Properties of crystals that contain cobalt: density of states near the Fermi level, net spin moment per atom and degree of spin polarisation near the Fermi level

This table gives calculated density of states near the Fermi level, net spin moment per atom and degree of spin polarisation near the Fermi level for 9 crystals that contain cobalt. The calculations used LDA and were run in VASP 6.6.1. The crystal structures were relaxed beforehand with PBE.

| crystal | DOS within 0.2 eV of the Fermi level (states/eV per atom) | net moment per atom (μB) | degree of spin polarisation (%) |
|---|---|---|---|
| La2CoSnO6 (Fm-3m) | 0.2 | 0.01 | 2 |
| Co2CuGe2 (Pmma) | 0.7 | 0.01 | 2 |
| LaCoSi (P4/nmm) | 0.6 | 0.09 | 21 |
| YCoCu (Imma) | 1.0 | 0.10 | 32 |
| Co2Cu4PtRu (P4mm) | 0.8 | 0.21 | 19 |
| AlCo (R-3m) | 1.0 | 0.23 | 12 |
| VCo2Sn (Heusler) | 1.4 | 0.64 | 21 |
| MnCoCuPd (Pmm2) | 1.0 | 1.37 | 58 |
| Fe2CoNi (Imm2) | 1.2 | 1.66 | 13 |

Among these crystals, VCo2Sn shows the highest density of states near the Fermi level (1.4 states/eV per atom), while La2CoSnO6 shows the lowest (0.2 states/eV per atom). Crystals with a larger net spin moment per atom generally have a higher density of states near the Fermi level as well. The tendency does not hold for LaCoSi and Co2CuGe2: LaCoSi has the larger net spin moment per atom of the two, 0.09 μB against 0.01 μB, but its density of states near the Fermi level, 0.6 states/eV per atom, is lower than that of Co2CuGe2, 0.7 states/eV per atom.